## Volume per atom and density in crystals that contain oxygen

Calculations with revPBE+D3, performed in VASP, provide the volume per atom and density of 10 crystals that contain oxygen, which are shown in the table. The mean atomic mass is not a result of the calculations. It follows directly from the chemical formula.

| crystal | structure | volume per atom (Å³) | mean atomic mass (u) | density (g/cm³) |
|---|---|---|---|---|
| NiO | rock salt | 9.3 | 37 | 6.7 |
| CdO | rock salt | 13.9 | 64 | 7.7 |
| MgO2 | Pa-3 | 9.8 | 19 | 3.2 |
| Cu2O | Pn-3m | 13.3 | 48 | 6.0 |
| TiO2 | C2/m | 11.1 | 27 | 4.0 |
| BaTiO3 | P4mm | 13.3 | 47 | 5.8 |
| SnO2 | rutile | 12.5 | 50 | 6.7 |
| Al2O3 | R-3 | 9.0 | 20 | 3.8 |
| BiClO | P4/nmm | 19.4 | 87 | 7.4 |
| WO3 | P4/nmm | 14.3 | 58 | 6.7 |

Crystals with a larger volume per atom tend to have a higher mean atomic mass as well, although the relation is not strict. A case that does not fit is that of BaTiO3 and SnO2. The volume per atom is 13.3 Å³ for BaTiO3 and 12.5 Å³ for SnO2, and the mean atomic mass is 47 u and 50 u, so the crystal with the larger volume per atom here has the lower mean atomic mass. Of all the entries, Al2O3 shows the smallest volume per atom and BiClO the largest, with values of 9.0 Å³ and 19.4 Å³ respectively.